**Crystals that contain aluminium: calculated band gap and effective electron mass**

This screening covered 10 crystals that contain aluminium. Their band gap and effective electron mass were computed with PBE in VASP 6.6.1 and are collected in the table. The crystal structures used here had been relaxed beforehand with PBEsol. Mean atomic masses were not computed in this study but derived from the formulas.

```
crystal             band gap (eV)  electron mass (mₑ)  mean atomic mass (u)
Al2Ga2Sb3As (Cm)            0.387               0.055                    79
Ba2AlSbO6 (P4/mmm)          0.408               0.234                    52
AlGaIn2S6 (P-6m2)           0.397               0.098                    52
LaAl2BiO6 (Imm2)            3.015               0.373                    50
ZrAl2PbO6 (P4/mmm)          1.888               0.709                    45
AlGaIn2O6 (R3)              2.142               0.227                    42
NbAlO4 (Cmc2_1)             3.123               2.041                    31
ScAlO3 (R32)                4.453               1.826                    24
MgZnAl4O8 (F-43m)           4.466               0.359                    23
Al4AsP3O16 (I-4)            4.995               0.776                    22
```

Of all the crystals in the table, NbAlO4 has the largest effective electron mass (2.041 mₑ) and Al2Ga2Sb3As has the smallest effective electron mass (0.055 mₑ). There is a general trend for the band gap and the effective electron mass to rise together, although it does not hold for every crystal. The rule does not hold for every pair. Although MgZnAl4O8 has the larger band gap (4.466 eV, compared with 1.888 eV for ZrAl2PbO6), its effective electron mass of 0.359 mₑ is smaller than the 0.709 mₑ of ZrAl2PbO6. Although the band gap of ScAlO3 (4.453 eV) is close to that of MgZnAl4O8 (4.466 eV), their effective electron mass differs clearly, at 1.826 mₑ and 0.359 mₑ. Among the crystals that contain gallium, 3 in number, the mean effective electron mass is 0.127 mₑ, against 0.903 mₑ among the others.